For 12 crystals of four elements, the maximum atomic spin moment and density of states at the Fermi level given below were obtained from r2SCAN calculations performed in the unnamed plane-wave code. Before these calculations, all structures were relaxed with PBE. The column for mean atomic mass is derived from the formula and does not depend on the calculations.

```
crystal,mean atomic mass (u),max. spin moment of an atom (μB),DOS at the Fermi level (states/eV per atom)
CsYCr2O6 (P4/mmm),42,1.8,0.18
Ba2TiRuO6 (Fm-3m),52,1.1,0.22
Cu2GeSnO6 (R3),41,0.7,0.64
Mn6GaAuC2 (P4/mmm),62,3.0,0.43
Mn6AlAuC2 (P4/mmm),58,3.1,0.55
BaMnPbAs (Imm2),119,4.0,0.37
Ca2TiRuO6 (I4/m),33,1.1,0.25
Lu2ScTiO6 (I4/m),54,0.5,0.44
Sr2ZrRuO6 (I4/m),46,1.1,0.29
Ti2GaCuO6 (P4/mmm),32,0.2,0.51
Mn3Co3AsP2 (P-62m),53,3.3,0.38
Sr2ZrRuO6 (P4/mmm),46,1.2,0.24
```

The density of states at the Fermi level ranges from 0.18 states/eV per atom for CsYCr2O6 to 0.64 states/eV per atom for Cu2GeSnO6. No clear relation between maximum atomic spin moment and density of states at the Fermi level is apparent in this table. Separating the 4 crystals that contain ruthenium from the others gives mean density of states at the Fermi level values of 0.25 states/eV per atom and 0.44 states/eV per atom, respectively.

The calculations say nothing about whether all of these crystals can be made, and some of them exist only on paper.